Ionisation energy and electron affinity of films that contain gallium

Listed below are 10 films that contain gallium together with their ionisation energy and electron affinity. These quantities were computed at the r2SCAN level, and VASP was used for all calculations. The atomic positions and cell parameters had been optimized with PBEsol before these calculations were performed.

```
crystal             crystal structure    film  ionisation energy (eV)  electron affinity (eV)
Ga3AsP2(010)                     Imm2  17.5 Å                     5.3                    4.20
Ga2In3As2P3(11-20)                R3m   6.1 Å                     5.4                    4.66
AlGa4P5(100)                    I-4m2   7.7 Å                     5.7                    4.19
GaBi(110)                 zinc blende  13.4 Å                     4.1                    4.05
Ga2BSb2As(100)                   Imm2   4.0 Å                     5.0                    3.88
Ga2SbAs(11-20)                    R3m   8.3 Å                     4.9                    3.93
GaP(110)                  zinc blende  11.5 Å                     5.6                    4.18
GaIn2As3(010)                      Cc  19.0 Å                     5.1                    4.27
AlGaInN3(001)                    P2_1   4.9 Å                     6.1                    4.38
Sc3Ga2N5(100)                    C2/m   9.0 Å                     4.4                    3.26
```

A higher ionisation energy is generally accompanied by a larger electron affinity, although the trend is not strict. Contrary to this tendency, GaP(110) has a higher ionisation energy than GaIn2As3(010) (5.6 eV against 5.1 eV), while its electron affinity is smaller (4.18 eV against 4.27 eV). A mean electron affinity of 4.44 eV is obtained for the 3 crystals that contain indium, and one of 3.96 eV for the remaining crystals.